What follows are the calculated work function and density of states near the Fermi level of 20 films with (100) faces. The method was RPBE, and the program was GPAW. The geometries used here were relaxed in advance with PBEsol.

| crystal | crystal structure | film | work function (eV) | DOS within 0.2 eV of the Fermi level (states/eV per atom) |
|---|---|---|---|---|
| NaAlSi(100) | P4/nmm | 12.3 Å | 3.3 | 0.079 |
| Ga3Sb2N(100) | I-4m2 | 7.8 Å | 4.0 | 0.161 |
| Ni2SiGe(100) | – | 9 Å, Ge at the surface | 4.5 | 0.373 |
| InAgBi(100) | Imm2 | 8.0 Å | 3.9 | 0.373 |
| WMoSi4(100) | C2/m | 11.7 Å | 4.4 | 0.392 |
| PdIrSi2(100) | Pmn2_1 | 8.7 Å | 4.6 | 0.415 |
| Ni4Si3Ge(100) | – | 10 Å, Ge at the surface | 4.5 | 0.422 |
| NiSi(100) | – | 10 Å, Si at the surface | 4.7 | 0.425 |
| VO2(100) | – | 11 Å, O at the surface | 5.6 | 0.425 |
| V5Se2O8(100) | – | 11 Å, Se at the surface | 5.1 | 0.472 |
| Ni4PtSi2Ge(100) | – | 9 Å, Pt at the surface | 4.9 | 0.496 |
| WP(100) | – | 8 Å, P at the surface | 4.8 | 0.536 |
| AlW2MoSi5(100) | – | 12 Å, Al at the surface | 4.5 | 0.548 |
| Ta3Ga2(100) | P4/mbm | 13.7 Å | 4.2 | 0.565 |
| ZrCuSiAs(100) | P4/nmm | 5.5 Å | 4.4 | 0.600 |
| LaYNi4Si4(100) | – | 8 Å, Y at the surface | 4.2 | 0.673 |
| HfCo2Si2(100) | I4/mmm | 7.4 Å | 4.4 | 0.959 |
| FeCoPt(100) | Imm2 | 3.9 Å | 4.4 | 1.167 |
| Zr3Ga2(100) | P4/mbm | 10.9 Å | 3.6 | 1.268 |
| Co6Ru(100) | C2/m | 3.9 Å | 3.9 | 1.571 |

In this table, the density of states near the Fermi level and the work function show no clear relation.